Computed density and volume per atom: crystals that contain calcium

This table holds calculated density and volume per atom of 17 crystals that contain calcium. Method: PBEsol, program: VASP 6.6.1. The atomic mass column is taken from the chemical formula alone.

```
crystal              density (g/cm³)  volume per atom (Å³)  mean atomic mass (u)
CaSiH6 (P4/mmm)                 2.21                   7.0                  9.28
CaGeH6 (R-3)                    2.58                   9.6                 14.84
CaMgF4 (P4/mmm)                 3.34                  11.6                 23.40
CaO (P6_3/mmc)                  2.88                  16.1                 28.04
CaMg (P4/mmm)                   1.75                  30.6                 32.19
BaCaF4 (P4/mmm)                 4.28                  16.4                 42.23
CaFe2P2 (I4/mmm)                5.09                  13.9                 42.74
CaCu2Cl4 (I4/mmm)               3.65                  20.1                 44.14
CaSnCl6 (R-3)                   2.28                  33.8                 46.44
CaNi2 (cubic Laves)             5.91                  14.7                 52.49
CaSe (NiAs type)                3.84                  25.8                 59.52
CaSe (P6_3/mmc)                 3.18                  31.1                 59.52
CaRh2P2 (I4/mmm)                6.68                  15.3                 61.57
Ca2GeSb2 (P-3m1)                4.39                  30.0                 79.26
Ca3Hg (Cu3Au type)              4.26                  31.3                 80.21
CaI (WC type)                   4.38                  31.7                 83.49
CaSb2 (P2_1/m)                  5.77                  27.2                 94.53
```

The volume per atom is largest for CaSnCl6, at 33.8 Å³, and smallest for CaSiH6, at 7.0 Å³. A higher mean atomic mass is mostly found in crystals whose volume per atom is larger. An exception: CaMg has a larger volume per atom than CaRh2P2 (30.6 Å³ against 15.3 Å³), while its mean atomic mass is lower (32.19 u against 61.57 u).